# Defect formation energy, outward shift of the neighbours, maximum atomic spin moment and maximum shift of a host atom for a set of point defects in crystals that contain nitrogen

Here you will find 7 point defects in crystals that contain nitrogen with their defect formation energy, outward shift of the neighbours, maximum atomic spin moment and maximum shift of a host atom, each value calculated using r2SCAN+D3(BJ) as implemented in the unnamed plane-wave code.

```
crystal     crystal structure                                              defect  defect formation energy (eV)  mean outward shift of neighbours (Å)  max. spin moment of an atom (μB)  max. shift of a host atom (Å)
Al2GaInN4                 I-4                        Ga vacancy, cell of 39 atoms                         7.523                                  0.26                             0.474                          0.264
AlIn5N6                  P3m1          In vacancy (site 1 of 5), cell of 35 atoms                         6.790                                  0.18                             0.674                          0.192
KMgScN2                 P-4m2                        Mg vacancy, cell of 39 atoms                         4.809                                  0.16                             0.294                          0.268
Si2GeN4                  Imma                        Ge vacancy, cell of 55 atoms                         7.046                                  0.06                             0.506                          0.133
SiGe3Sn2N8                R3m          Sn vacancy (4-fold site), cell of 27 atoms                         8.060                                  0.05                             0.688                          0.100
AlBN2                  Pmc2_1  N vacancy (next to 2 Al and 2 B), cell of 63 atoms                         5.002                                  0.01                             0.072                          0.266
AgCNO                    Cmcm                         N vacancy, cell of 31 atoms                        -0.797                                 -0.62                             0.143                          1.576
```

- Crystals with a larger maximum atomic spin moment tend to have a smaller maximum shift of a host atom, though the trend has exceptions.
- Compare the In vacancy in AlIn5N6 with the Ge vacancy in Si2GeN4. The maximum atomic spin moment is 0.674 μB for the In vacancy in AlIn5N6 and 0.506 μB for the Ge vacancy in Si2GeN4, so the In vacancy in AlIn5N6 has the larger maximum atomic spin moment. Even so, its maximum shift of a host atom is larger: 0.192 Å against 0.133 Å.
- Of all entries, the Sn vacancy in SiGe3Sn2N8 has the largest maximum atomic spin moment (0.688 μB) and the N vacancy in AlBN2 has the smallest maximum atomic spin moment (0.072 μB).

Only neutral defects are considered, and the energies assume atoms are exchanged with the pure elements.